10 films that contain zinc. Columns: surface energy, mean nearest-neighbour distance and work function. Values calculated with PBEsol, run in GPAW 26.7.0.

```
crystal          crystal structure    film  surface energy (J/m²)  mean nearest-neighbour distance (Å)  work function (eV)
V2ZnAl(110)                 P4/mmm   3.7 Å                   1.95                                 2.51                3.98
ZnAl4Ni(100)                  I422   9.1 Å                   1.28                                 2.43                4.20
ZnCuSe2(11-20)                 R3m   3.9 Å                   0.44                                 2.31                5.76
ZnO(110)                 rock salt   9.1 Å                   1.63                                 2.04                5.23
ZnCu5(10-10)                 P-3m1   8.8 Å                   1.61                                 2.48                4.54
ZnCu6(100)                    C2/m  10.3 Å                   1.83                                 2.49                4.56
TiZn(110)                CsCl type  11.0 Å                   2.13                                 2.68                4.32
Li2ZnGe(110)                 F-43m   8.6 Å                   0.73                                 2.56                3.37
SrZn2N2(110)                  P2/m   5.1 Å                   0.19                                 2.03                2.89
ZnNiAs2Te2(100)             Pmn2_1   6.5 Å                   0.43                                 2.42                4.51
```

Of all entries, ZnCuSe2(11-20) has the largest work function and SrZn2N2(110) the smallest (5.76 eV and 2.89 eV). The table gives no clear link between work function and mean nearest-neighbour distance. Crystals that contain copper: 3, mean work function 4.95 eV. All others: mean 4.07 eV.